# Calculated band gap, Young's modulus and effective electron mass for crystals of space group C2/m that contain oxygen

For 15 crystals of space group C2/m that contain oxygen, I calculated band gap, Young's modulus and effective electron mass with PBE in the unnamed code, and the table collects them. Keep in mind that PBE tends to give band gaps smaller than the measured values.

\begin{tabular}{lrrr}
\hline
crystal & band gap (eV) & Young's modulus (GPa) & electron mass (mₑ) \\
\hline
InAu7O4 & 0.479 & 15.84 & 0.742 \\
Na3LiH8Cl4O4 & 5.049 & 28.42 & 0.462 \\
NaLi3H8Cl4O4 & 5.173 & 31.57 & 0.467 \\
Na5Li2AgO4 & 1.081 & 37.63 & 0.645 \\
Cd2Sb2O7 & 0.862 & 61.80 & 0.250 \\
LaInCu2O4 & 1.080 & 72.24 & 0.520 \\
KZr2BiO6 & 3.018 & 87.11 & 1.327 \\
KHf2BiO6 & 3.051 & 90.48 & 1.376 \\
Ba2LaSbO6 & 3.741 & 99.85 & 0.599 \\
Cd2P2O7 & 2.897 & 101.70 & 0.403 \\
Y2Si2O7 & 4.871 & 156.81 & 0.526 \\
AlInO3 & 2.340 & 168.67 & 0.287 \\
ZrTiZn2O6 & 2.282 & 171.99 & 1.239 \\
Sc2Si2O7 & 4.333 & 187.01 & 2.065 \\
MgSiO3 & 4.473 & 189.65 & 0.422 \\
\hline
\end{tabular}

Of all entries, MgSiO3 shows the highest Young's modulus, 189.65 GPa, and InAu7O4 the lowest, 15.84 GPa. For these crystals, knowing the band gap tells you little about the Young's modulus. Splitting the table, the 3 crystals that contain silicon average 177.82 GPa in Young's modulus, and the others 80.61 GPa.